## Computed values of band gap and shortest interatomic distance for crystals with the fluorite structure

The table below lists the band gap and shortest interatomic distance of 7 crystals with the fluorite structure, all calculated with PBEsol in the unnamed plane-wave code.

```
crystal  band gap (eV)  shortest distance (Å)
HfSi2             0.00                   2.68
ZrSe2             0.00                   2.82
TeO2              0.73                   2.31
HgF2              0.80                   2.40
HfO2              3.69                   2.18
SrCl2             5.25                   2.99
SrF2              6.79                   2.49
```

There is no obvious tendency connecting shortest interatomic distance and band gap in this table, so one cannot be used to guess the other.